Below are 8 crystals of space group Cmcm. Their density, mean nearest-neighbour distance and effective electron mass come from PBE calculations carried out in VASP.

<table>
<tr><th>crystal</th><th>density (g/cm³)</th><th>mean nearest-neighbour distance (Å)</th><th>electron mass (mₑ)</th></tr>
<tr><td>Si</td><td>2.12</td><td>2.3526</td><td>0.3</td></tr>
<tr><td>LiMgF3</td><td>2.87</td><td>1.9863</td><td>0.6</td></tr>
<tr><td>AsPO4</td><td>3.73</td><td>1.6369</td><td>0.6</td></tr>
<tr><td>Cs2LiBi</td><td>4.25</td><td>3.3937</td><td>0.1</td></tr>
<tr><td>Sc3AlInN5</td><td>5.09</td><td>2.1613</td><td>0.3</td></tr>
<tr><td>Cs2AgBi</td><td>5.24</td><td>3.3877</td><td>0.2</td></tr>
<tr><td>MgHfO3</td><td>6.99</td><td>2.0670</td><td>0.4</td></tr>
<tr><td>Ta3N5</td><td>9.77</td><td>2.0083</td><td>0.4</td></tr>
</table>

The mean nearest-neighbour distance and the effective electron mass tend to move in opposite directions: a larger mean nearest-neighbour distance usually means a smaller effective electron mass.